Calculated volume per atom and refractive index of crystals that contain strontium

The following values of volume per atom and refractive index for 9 crystals that contain strontium are calculated, not measured. The calculations used PBE as implemented in VASP 6.6.1.

| crystal | volume per atom (Å³) | long-wavelength refractive index |
|---|---|---|
| SrSnB2O6 (R-3) | 12.346 | 1.79 |
| BaSrZrSnO6 (I-4) | 14.413 | 2.12 |
| SrO (rock salt) | 17.629 | 1.95 |
| BaSrHfPbO6 (Pmm2) | 15.197 | 2.27 |
| Sr2HfSnO6 (P4/mbm) | 13.830 | 2.08 |
| SrSO3 (P2_1/m) | 14.777 | 1.75 |
| Sr2ZrTiO6 (I4/m) | 13.203 | 2.31 |
| Sr4H4BrCl3 (I4mm) | 20.572 | 1.90 |
| SrLi3AlTe4 (P-43m) | 31.877 | 2.37 |

The volume per atom is largest for SrLi3AlTe4, at 31.877 Å³, and smallest for SrSnB2O6, at 12.346 Å³. In this table there is no clear relation between the volume per atom and the refractive index. Volumes from PBE tend to be a little larger than measured ones, which makes the densities slightly low.